### Calculated formation energy and density of crystals that contain zirconium

This table collects calculated formation energy and density for 10 crystals that contain zirconium. The calculations were carried out in CP2K 2026.2 with rev-vdW-DF2.

```json
[
  {"crystal": "ZrW3Se8", "structure": "Pmm2", "formation energy (eV/atom)": -0.64, "density (g/cm³)": 8.0},
  {"crystal": "Zr2W3Si4", "structure": "C2/m", "formation energy (eV/atom)": 0.01, "density (g/cm³)": 9.8},
  {"crystal": "ZrW3Se2S6", "structure": "Imm2", "formation energy (eV/atom)": -0.97, "density (g/cm³)": 7.0},
  {"crystal": "ZrHf3Se8", "structure": "C2/m", "formation energy (eV/atom)": -1.40, "density (g/cm³)": 6.9},
  {"crystal": "ZrWS2", "structure": "Pmm2", "formation energy (eV/atom)": -0.93, "density (g/cm³)": 8.8},
  {"crystal": "ZrSn3Se8", "structure": "P-3m1", "formation energy (eV/atom)": -0.57, "density (g/cm³)": 5.6},
  {"crystal": "Zr3Si3Ge2C4", "structure": "P3m1", "formation energy (eV/atom)": 0.03, "density (g/cm³)": 4.8},
  {"crystal": "Zr2VWN4", "structure": "Cm", "formation energy (eV/atom)": -1.19, "density (g/cm³)": 9.0},
  {"crystal": "Zr2Nb2CN3", "structure": "R-3m", "formation energy (eV/atom)": -1.39, "density (g/cm³)": 7.6},
  {"crystal": "ZrHfCl8", "structure": "P-1", "formation energy (eV/atom)": -2.04, "density (g/cm³)": 3.4}
]
```

Zr2W3Si4 comes out with the highest density in the table, 9.8 g/cm³, whilst ZrHfCl8 has the lowest density, 3.4 g/cm³. I could not find a clear connection between the formation energy and the density in these results. The 5 crystals that contain tungsten have a mean density of 8.5 g/cm³, whereas the others have a mean of 5.7 g/cm³.